## Calculated band gap, density and mean nearest-neighbour distance of crystals of space group P6_3mc

The following entries cover 11 crystals of space group P6_3mc. Their band gap, density and mean nearest-neighbour distance are calculated values, obtained with PBE in SIESTA 5.4.2.

```
crystal    band gap (eV)  density (g/cm³)  mean nearest-neighbour distance (Å)
YAuSn              0.000              9.3                                2.890
LaAuGe             0.000              9.3                                2.836
CuS                0.000              4.4                                2.270
Ti2AlMoC2          0.000              5.4                                2.225
NaGeN              1.402              4.1                                2.194
Si3GeC2            0.000              3.7                                1.992
LiCoO2             0.909              4.9                                1.969
Si2GeC3            1.903              4.1                                1.915
SiGe6O8            2.647              3.9                                1.867
Mg6SiO8            0.435              2.3                                1.858
PH4F               5.725              0.9                                1.512
```

Crystals with a larger band gap tend to have a smaller mean nearest-neighbour distance, although the relation is not strict. One exception is NaGeN: its band gap of 1.402 eV is larger than the 0.435 eV of Mg6SiO8, but its mean nearest-neighbour distance, 2.194 Å, is larger than that of Mg6SiO8, 1.858 Å.